# Results for crystals of three elements: band gaps

VASP was used to calculate band gaps at the HSE06 level for 7 crystals of three elements, and the table reports the values obtained. Prior to these calculations, all structures were relaxed with PBEsol. The column for mean atomic mass is derived from the composition alone.

```
crystal           mean atomic mass (u)  band gap (eV)
YAl3N4 (Pm-3m)                    28.2           2.80
Mg4SiSn (P4/mmm)                  40.7           0.24
HgSO4 (Pmn2_1)                    49.4           3.25
ScIn3N4 (Pm-3m)                   55.7           1.26
Ga3As2P (Pmm2)                    65.0           1.86
AlGa4As5 (I-4)                    68.0           1.59
Pb2SeS (P-3m1)                   131.4           1.74
```

The largest band gap in the table belongs to HgSO4 (3.25 eV), the smallest to Mg4SiSn (0.24 eV). No clear relation between mean atomic mass and band gap is seen in this table.